## Results for films that contain zinc: ionisation energy, electron affinity and minimum direct gap

The following table covers 7 films that contain zinc. It shows their calculated ionisation energy, electron affinity and minimum direct gap, obtained with PBEsol in SIESTA 5.4.2. A different method, HSE06, was used to relax the structures first.

| crystal | crystal structure | film | ionisation energy (eV) | electron affinity (eV) | minimum direct gap (eV) |
|---|---|---|---|---|---|
| Zn4CdTeSe4(11-20) | R3m | 4.1 Å | 5.9 | 3.24 | 2.659 |
| TiZnO3(10-11) | R-3 | 4.2 Å | 6.2 | 3.13 | 3.267 |
| MgZnSe2(110) | I-42d | 8.2 Å | 6.1 | 3.57 | 2.522 |
| ZnCN2(110) | I-42d | 12.4 Å | 6.0 | 2.64 | 3.664 |
| LaZnPO(100) | P4/nmm | 10.0 Å | 3.8 | 2.71 | 1.188 |
| Zn3Hg2Se5(100) | Imm2 | 6.2 Å | 5.6 | 4.06 | 1.586 |
| SrZn2P2(11-20) | P-3m1 | 4.0 Å | 4.1 | 2.32 | 1.839 |

For the ionisation energy, the two ends of the range are TiZnO3(10-11) and LaZnPO(100). TiZnO3(10-11) sits at the top with 6.2 eV, and LaZnPO(100) sits at the bottom with 3.8 eV. Compare the columns for minimum direct gap and ionisation energy. Where the minimum direct gap is larger, the ionisation energy is mostly higher too. Not every pair fits. Compare Zn4CdTeSe4(11-20) (minimum direct gap 2.659 eV, ionisation energy 5.9 eV) with MgZnSe2(110) (minimum direct gap 2.522 eV, ionisation energy 6.1 eV). The minimum direct gap is larger for Zn4CdTeSe4(11-20), and yet the ionisation energy is lower.